**Crystals of space group P4mm: calculated maximum atomic spin moment and density of states near the Fermi level**

Using SIESTA with PBE, I calculated the maximum atomic spin moment and density of states near the Fermi level of 15 crystals of space group P4mm, as listed below.

```
crystal,max. spin moment of an atom (μB),DOS within 0.2 eV of the Fermi level (states/eV per atom)
SrV2C2,0.0,0.751
BaV2C2,0.2,0.788
La2AlCo2As,0.6,0.651
Co3Ni4Cu3,1.7,0.998
CoNiCu2,1.7,0.726
Cd2Fe3Ni3C2,2.2,0.875
TiFeCoNi,2.2,0.862
Fe3Co3Ni4,2.6,0.791
MnFeCo3Ni3,3.2,0.986
MnFeCoPd,3.5,0.875
MnFeCo3Pt3,3.6,0.963
Mn4CoNi2Pt,3.7,0.536
MnCu3Sb2,3.8,0.375
MnFeCo3Pd3,3.8,0.921
Mn2Pt3Ir3B2,4.3,0.484
```

In terms of maximum atomic spin moment, Mn2Pt3Ir3B2 was at the top with 4.3 μB and SrV2C2 at the bottom with 0.0 μB. There was no clear trend between the density of states near the Fermi level and the maximum atomic spin moment in this set. Averaged over the 7 crystals that contain manganese, the maximum atomic spin moment was 3.7 μB. For the others the mean was 1.4 μB. Similar density of states near the Fermi level did not mean similar maximum atomic spin moment here: BaV2C2 and Fe3Co3Ni4 had 0.788 states/eV per atom and 0.791 states/eV per atom, but 0.2 μB and 2.6 μB. Down one group, the maximum atomic spin moment did not move consistently in one direction, as the series MnFeCo3Ni3 3.2 μB, MnFeCo3Pd3 3.8 μB, MnFeCo3Pt3 3.6 μB showed.

The calculations did not establish that every crystal here can be made. Several are known only on paper.